**Young's modulus, elastic constant C13 and formation energy computed for crystals of three elements**

For 7 crystals of three elements, the Young's modulus, elastic constant C13 and formation energy were calculated with LDA in ABINIT 10.8.3 and are given in the table.

```
crystal   structure  Young's modulus (GPa)  C13 (GPa)  formation energy (eV/atom)
LiBeSb       P4/nmm                   62.3         20                      -0.245
In3As2P       I-4m2                   77.0         50                      -0.202
Al2SbAs       P-4m2                   89.3         48                      -0.282
Al3SbAs2      I-4m2                   93.8         51                      -0.340
Al3As2P       I-4m2                  110.8         60                      -0.514
Ta2PbO6       P-31m                  128.4         67                      -2.862
ScAl2N3       I-4m2                  191.7        156                      -1.744
```

The highest Young's modulus in the table is found for ScAl2N3 (191.7 GPa), the lowest for LiBeSb (62.3 GPa). The elastic constant C13 mostly increases along with the Young's modulus. An exception is Al2SbAs: its Young's modulus is higher than that of In3As2P (89.3 GPa against 77.0 GPa), yet its elastic constant C13 is lower (48 GPa against 50 GPa). The 3 crystals that contain antimony have a mean Young's modulus of 81.8 GPa, the others one of 127.0 GPa.